Table of band gaps for crystals that contain antimony

The table listed the band gaps of 17 crystals that contain antimony, calculated with PBEsol+D3 in GPAW 26.7.0. The crystal structures had been relaxed beforehand with PBE+D3(BJ). Unlike the other columns, the mean atomic mass was derived from the formula rather than calculated. These calculations gave no evidence on whether all the crystals can be made, and some are known only on paper.

| crystal | band gap (eV) | mean atomic mass (u) |
|---|---|---|
| SbI3Cl8 (P-1) | 0.90 | 66 |
| Sb3As5O12 (P1) | 3.14 | 47 |
| Bi2Sb2Te5Se (P2/m) | 0.00 | 138 |
| GaSbTeSe2 (R3m) | 0.00 | 95 |
| SbSBr (Pnma) | 1.53 | 78 |
| SbI3Cl5F3 (P1) | 1.29 | 61 |
| Cu2SbBr (P3m1) | 0.00 | 82 |
| SbSeI (Pnma) | 1.25 | 109 |
| Bi2Sb2Te3Se3 (Cm) | 0.20 | 128 |
| CuSbPCl (P3m1) | 0.38 | 63 |
| InBi2SbSe6 (Cm) | 0.39 | 113 |
| Sb8Te3Se2S7 (Pm) | 0.49 | 87 |
| InSb3Te5Se (Cm) | 0.00 | 120 |
| Bi4Sb4Te5Se7 (P2/m) | 0.00 | 126 |
| InSbTe2Se (R3m) | 0.00 | 114 |
| SbI3ClF7 (P1) | 1.54 | 56 |
| BiSb3Te5Se (Cm) | 0.00 | 129 |

A larger band gap mostly went together with a lower mean atomic mass. Not every crystal followed this tendency. SbSeI, with a band gap of 1.25 eV, had a larger band gap than CuSbPCl (0.38 eV), yet its mean atomic mass of 109 u was higher than the 63 u of CuSbPCl. Divided into the 8 crystals that contain tellurium and the remaining ones, the table gave mean values of band gap of 0.09 eV and 1.16 eV.